Band gap and electron affinity of films that contain zinc

We consider 7 films that contain zinc. Their band gap and electron affinity were calculated with GPAW at the PBEsol+D3 level and are listed below. The calculations use structures that had previously been relaxed with PBEsol.

```json
[
  {"crystal": "MgZnNF(11-20)", "crystal structure": "P-6m2", "film": "3.5 Å", "band gap (eV)": 2.4, "electron affinity (eV)": 2.796},
  {"crystal": "Na2ZnGeO4(010)", "crystal structure": "C222_1", "film": "7.7 Å", "band gap (eV)": 2.4, "electron affinity (eV)": 2.512},
  {"crystal": "ZnS(110)", "crystal structure": "zinc blende", "film": "5.7 Å", "band gap (eV)": 2.3, "electron affinity (eV)": 3.713},
  {"crystal": "ZnGeN2(010)", "crystal structure": "Pna2_1", "film": "9.6 Å", "band gap (eV)": 1.7, "electron affinity (eV)": 4.442},
  {"crystal": "Zn2Cd2TeS3(11-20)", "crystal structure": "P3m1", "film": "8.1 Å", "band gap (eV)": 1.6, "electron affinity (eV)": 3.906},
  {"crystal": "ZnO(10-10)", "crystal structure": "–", "film": "8 Å, O at the surface", "band gap (eV)": 1.0, "electron affinity (eV)": 4.875},
  {"crystal": "ZnSnP2(110)", "crystal structure": "I-42d", "film": "7.9 Å", "band gap (eV)": 0.6, "electron affinity (eV)": 4.547}
]
```

In general, a larger band gap goes together with a smaller electron affinity. Not every pair follows this pattern. For ZnGeN2(010) the band gap is 1.7 eV and for Zn2Cd2TeS3(11-20) it is 1.6 eV, so ZnGeN2(010) has the larger band gap, yet the electron affinity of ZnGeN2(010), 4.442 eV, is larger than the 3.906 eV of Zn2Cd2TeS3(11-20). The largest electron affinity is found for ZnO(10-10) and the smallest for Na2ZnGeO4(010).